# Formation energy, lattice parameter b and lattice parameter a of crystals of space group P2_1/c: calculated values

This table collects formation energy, lattice parameter b and lattice parameter a for 6 crystals of space group P2_1/c, all obtained from PBEsol calculations in ABINIT.

```
crystal  formation energy (eV/atom)  b (Å)  a (Å)
Ag2Te                         −0.03   4.41   7.85
TcO2                          −1.57   4.75   5.44
SnSiO4                        −2.16   4.55   5.27
SiGeO4                        −2.25   4.31   5.11
LiBO2                         −2.43   4.36   5.81
HfO2                          −3.63   5.15   5.08
```

The extremes of lattice parameter a are 7.85 Å for Ag2Te and 5.08 Å for HfO2. The lattice parameter a and the formation energy tend to rise together. Where the lattice parameter a is larger, the formation energy is mostly higher. One exception is LiBO2 against SnSiO4: LiBO2 has the larger lattice parameter a (5.81 Å against 5.27 Å), yet its formation energy is lower (−2.43 eV/atom against −2.16 eV/atom).